# Crystals of space group P-3m1 that contain tungsten: calculated basal-plane Drude plasma energy and lattice parameter a

The table below lists the basal-plane Drude plasma energy and lattice parameter a of 9 crystals of space group P-3m1 that contain tungsten, all calculated with PBEsol in the unnamed plane-wave code.

```
crystal  basal-plane Drude plasma energy (eV)  a (Å)
NbW2                                     7.82  4.508
Zr2WN3                                   7.30  3.167
HfW2C3                                   5.79  3.120
WMoC2                                    4.35  2.892
WMo2                                     8.08  4.437
Nb2W                                     7.77  4.557
TaW2                                     7.38  4.506
HfWC2                                    3.93  3.114
VWC2                                     5.05  2.878
```

The basal-plane Drude plasma energy spans a range from 3.93 eV for HfWC2 to 8.08 eV for WMo2. On the whole, the basal-plane Drude plasma energy is higher in crystals whose lattice parameter a is larger, although not in every case. A counterexample is provided by Nb2W and WMo2. With a lattice parameter a of 4.557 Å, Nb2W lies above WMo2 at 4.437 Å, but its basal-plane Drude plasma energy, at 7.77 eV, is lower than the 8.08 eV found for WMo2. The 4 crystals that contain carbon have a mean basal-plane Drude plasma energy of 4.78 eV, the others one of 7.67 eV.